### Mean nearest-neighbour distance and surface energy in films with (110) faces

This table covers 8 films with (110) faces. It shows mean nearest-neighbour distance and surface energy. Each value is an MEAM result from LAMMPS.

| crystal | crystal structure | film | mean nearest-neighbour distance (Å) | surface energy (J/m²) |
|---|---|---|---|---|
| Li(110) | fcc | 6.1 Å | 2.9320 | 0.42 |
| Al4Ni(110) | I4/m | 4.3 Å | 2.5988 | 1.20 |
| Fe4Co(110) | I4/m | 4.5 Å | 2.4453 | 2.49 |
| Cu(110) | fcc | 3.9 Å | 2.4424 | 1.41 |
| Fe3Co2Ni(110) | P4/mmm | 4.1 Å | 2.4134 | 2.09 |
| FeCo3(110) | P4/mmm | 7.1 Å | 2.4033 | 2.25 |
| Ni(110) | fcc | 13.5 Å | 2.4604 | 2.18 |
| Mo(110) | bcc | 11.1 Å | 2.7250 | 2.84 |

Mean nearest-neighbour distance and surface energy do not follow each other in any clear way in this set. Li(110) has the largest mean nearest-neighbour distance in the table, at 2.9320 Å. FeCo3(110) has the smallest mean nearest-neighbour distance, at 2.4033 Å.